### Calculated maximum zone-centre phonon frequency without LO shift, formation energy and density of crystals of space group P-6m2

Below are calculated values for 15 crystals of space group P-6m2. The table gives the maximum zone-centre phonon frequency without LO shift, formation energy and density, computed with MACE-MPA-0 in MACE. The calculations do not give the mean atomic mass. It is derived from the formula of each crystal.

```json
[
  {"crystal": "AlCu2BC2", "max. phonon at Γ, no LO shift (cm⁻¹)": 967, "formation energy (eV/atom)": 0.799, "density (g/cm³)": 5.00, "mean atomic mass (u)": 31.5},
  {"crystal": "Fe2SnPb", "max. phonon at Γ, no LO shift (cm⁻¹)": 201, "formation energy (eV/atom)": 0.191, "density (g/cm³)": 9.61, "mean atomic mass (u)": 109.4},
  {"crystal": "Cd2Bi", "max. phonon at Γ, no LO shift (cm⁻¹)": 89, "formation energy (eV/atom)": 0.087, "density (g/cm³)": 8.66, "mean atomic mass (u)": 144.6},
  {"crystal": "Ni3Ag3Sn2", "max. phonon at Γ, no LO shift (cm⁻¹)": 185, "formation energy (eV/atom)": 0.058, "density (g/cm³)": 9.49, "mean atomic mass (u)": 92.1},
  {"crystal": "ScAlFe4N2", "max. phonon at Γ, no LO shift (cm⁻¹)": 444, "formation energy (eV/atom)": -0.034, "density (g/cm³)": 6.14, "mean atomic mass (u)": 40.4},
  {"crystal": "TiAl6Co", "max. phonon at Γ, no LO shift (cm⁻¹)": 430, "formation energy (eV/atom)": -0.200, "density (g/cm³)": 3.60, "mean atomic mass (u)": 33.6},
  {"crystal": "VPd4Ge", "max. phonon at Γ, no LO shift (cm⁻¹)": 193, "formation energy (eV/atom)": -0.262, "density (g/cm³)": 10.03, "mean atomic mass (u)": 91.5},
  {"crystal": "V4ZnPbC2", "max. phonon at Γ, no LO shift (cm⁻¹)": 546, "formation energy (eV/atom)": -0.265, "density (g/cm³)": 7.86, "mean atomic mass (u)": 62.5},
  {"crystal": "Pt4GeSn", "max. phonon at Γ, no LO shift (cm⁻¹)": 184, "formation energy (eV/atom)": -0.274, "density (g/cm³)": 16.23, "mean atomic mass (u)": 161.9},
  {"crystal": "VReB4", "max. phonon at Γ, no LO shift (cm⁻¹)": 652, "formation energy (eV/atom)": -0.379, "density (g/cm³)": 8.74, "mean atomic mass (u)": 46.7},
  {"crystal": "EuAlGe", "max. phonon at Γ, no LO shift (cm⁻¹)": 330, "formation energy (eV/atom)": -0.557, "density (g/cm³)": 5.91, "mean atomic mass (u)": 83.9},
  {"crystal": "HfTaC2", "max. phonon at Γ, no LO shift (cm⁻¹)": 540, "formation energy (eV/atom)": -0.604, "density (g/cm³)": 11.63, "mean atomic mass (u)": 95.9},
  {"crystal": "Y5GaN6", "max. phonon at Γ, no LO shift (cm⁻¹)": 604, "formation energy (eV/atom)": -1.364, "density (g/cm³)": 5.02, "mean atomic mass (u)": 49.9},
  {"crystal": "NaSr2AsCl2", "max. phonon at Γ, no LO shift (cm⁻¹)": 203, "formation energy (eV/atom)": -1.683, "density (g/cm³)": 3.13, "mean atomic mass (u)": 57.3},
  {"crystal": "Y4P2O3", "max. phonon at Γ, no LO shift (cm⁻¹)": 533, "formation energy (eV/atom)": -2.444, "density (g/cm³)": 4.64, "mean atomic mass (u)": 51.7}
]
```

Pt4GeSn has the highest density in the table, 16.23 g/cm³. NaSr2AsCl2 has the lowest, 3.13 g/cm³. Crystals with a higher density mostly have a higher mean atomic mass as well. An exception to the trend: ScAlFe4N2 has a higher density than NaSr2AsCl2 (6.14 g/cm³ against 3.13 g/cm³), but a lower mean atomic mass (40.4 u against 57.3 u). NaSr2AsCl2 has heavier atoms than ScAlFe4N2, yet a lower density. Its atoms take up more room (30.39 Å³ against 10.94 Å³ per atom). That accounts for the lower density.